# Work function and density of states near the Fermi level across a set of films with (010) faces

Here we collect 13 films with (010) faces and list their work function and density of states near the Fermi level. All values were calculated with PW91, using GPAW 26.7.0. Before these calculations, the structures had been relaxed with PBE, which is not the method used for the values here.

| crystal | crystal structure | film | work function (eV) | DOS within 0.2 eV of the Fermi level (states/eV per atom) |
|---|---|---|---|---|
| HfTiSi4(010) | Amm2 | 5.4 Å | 4.5 | 0.8 |
| TaNbAsP(010) | Imm2 | 8.5 Å | 4.7 | 0.7 |
| TiIrO4(010) | Cmmm | 9.8 Å | 6.1 | 0.5 |
| Ta3CN2(010) | Amm2 | 4.6 Å | 4.4 | 1.1 |
| ZrTiSi2(010) | Pmn2_1 | 6.8 Å | 2.8 | 0.6 |
| Ti2SiGe(010) | C2/m | 7.3 Å | 4.0 | 0.8 |
| GaAlSb2(010) | Cm | 11.2 Å | 4.3 | 0.3 |
| Ta2AsP(010) | Imm2 | 5.1 Å | 4.5 | 0.8 |
| Ti2TaSi3(010) | – | 13 Å, Ta at the surface | 3.9 | 0.7 |
| ZrHfCo4Si4(010) | C2/m | 3.7 Å | 4.6 | 0.9 |
| Ba2InBi(010) | Amm2 | 8.0 Å | 2.9 | 1.0 |
| Si3Ge4SnPbC(010) | Cm | 7.8 Å | 4.2 | 0.3 |
| TiSi2(010) | Fddd | 6.2 Å | 4.7 | 0.6 |

The work function and the density of states near the Fermi level of these crystals do not follow each other in any clear way.